Below are formation energy, shear modulus and density for 16 crystals that contain carbon. The values come from PBEsol calculations run in the unnamed plane-wave code. Mean atomic masses come from the formulas, not from the calculations.

```
crystal	structure	formation energy (eV/atom)	mean atomic mass (u)	shear modulus (GPa)	density (g/cm³)
CaB3C3	R3m	0.04	15.51	26.5	2.60
Si6Ge3Sn2C	P1	0.19	52.99	48.6	4.29
Zr2BC	P-3m1	-0.60	51.32	113.2	6.33
NbWSi2C4	P3m1	0.13	47.62	54.2	6.74
Zr3C2N	P6_322	-1.12	51.95	149.7	6.95
Mg2CoNi4RhC2	I4/mmm	-0.18	46.92	87.3	7.06
Zr3CN2	P6_322	-1.51	52.28	156.8	7.17
SiPbC2	P3m1	0.86	64.83	93.0	7.69
Nb4C3N	Pm-3m	-0.77	52.71	207.7	8.04
Nb4CN3	Pm-3m	-1.03	53.21	178.8	8.31
Zn2Ni6C	Fm-3m	-0.22	54.99	86.9	8.79
TiTaNb2C4	P2/m	-0.75	57.83	218.0	8.95
TiAl2W3C2	P-6m2	-0.26	84.67	116.9	10.72
Hf2NbCN2	P3m1	-1.45	81.65	183.4	11.94
Ta3NbC4	Cmmm	-0.67	85.47	225.2	12.95
TaWCN	P-6m2	-0.64	97.70	246.9	15.41
```

TaWCN has the highest shear modulus in the table, 246.9 GPa. CaB3C3 has the lowest, 26.5 GPa. The table shows a tendency: a higher shear modulus goes mostly with a higher density. The tendency does not always hold. For Zr3C2N, the shear modulus is higher than for Zn2Ni6C (149.7 GPa against 86.9 GPa), and still its density is lower (6.95 g/cm³ against 8.79 g/cm³). Also against the tendency: Nb4C3N has a higher shear modulus than TiAl2W3C2 (207.7 GPa and 116.9 GPa), while its density is lower (8.04 g/cm³ and 10.72 g/cm³). Mean shear modulus: 230.0 GPa for the 3 crystals that contain tantalum, 115.6 GPa for the others.